**Ionisation energy, electron affinity and minimum direct gap across films with (100) faces**

Using CP2K with PBEsol, we calculated the ionisation energy, electron affinity and minimum direct gap of 9 films with (100) faces. The table summarises these values. All structures had first been relaxed with r2SCAN, and the calculations were then done on those structures.

| crystal | crystal structure | film | ionisation energy (eV) | electron affinity (eV) | minimum direct gap (eV) |
|---|---|---|---|---|---|
| BaClF(100) | P4/nmm | 4.4 Å | 7.284 | 1.752 | 5.6 |
| HfO2(100) | rutile | 12.0 Å | 7.701 | 3.631 | 4.1 |
| Li2MgZrO4(100) | I-4m2 | 4.2 Å | 5.502 | 1.450 | 4.1 |
| Li2CN2(100) | I4/mmm | 3.7 Å | 5.062 | 1.321 | 3.8 |
| KLaTiO4(100) | P4/nmm | 3.8 Å | 5.367 | 1.648 | 3.7 |
| Au4IN(100) | I-4m2 | 7.2 Å | 4.489 | 3.825 | 1.1 |
| GaInAs2(100) | Pmn2_1 | 12.4 Å | 4.990 | 4.156 | 0.8 |
| In2O3(100) | C2/m | 11.6 Å | 6.467 | 5.800 | 0.7 |
| Cs2PdI6(100) | I4/mmm | 18.5 Å | 5.807 | 5.290 | 0.5 |

For the minimum direct gap, the two extremes are BaClF(100), at 5.6 eV, and Cs2PdI6(100), at 0.5 eV. Crystals with a larger minimum direct gap mostly have a smaller electron affinity, although this is a tendency rather than a strict rule. Compare BaClF(100) with Li2CN2(100). Although the minimum direct gap of BaClF(100) (5.6 eV) is larger than that of Li2CN2(100) (3.8 eV), the electron affinity of BaClF(100) (1.752 eV) is larger than that of Li2CN2(100) (1.321 eV).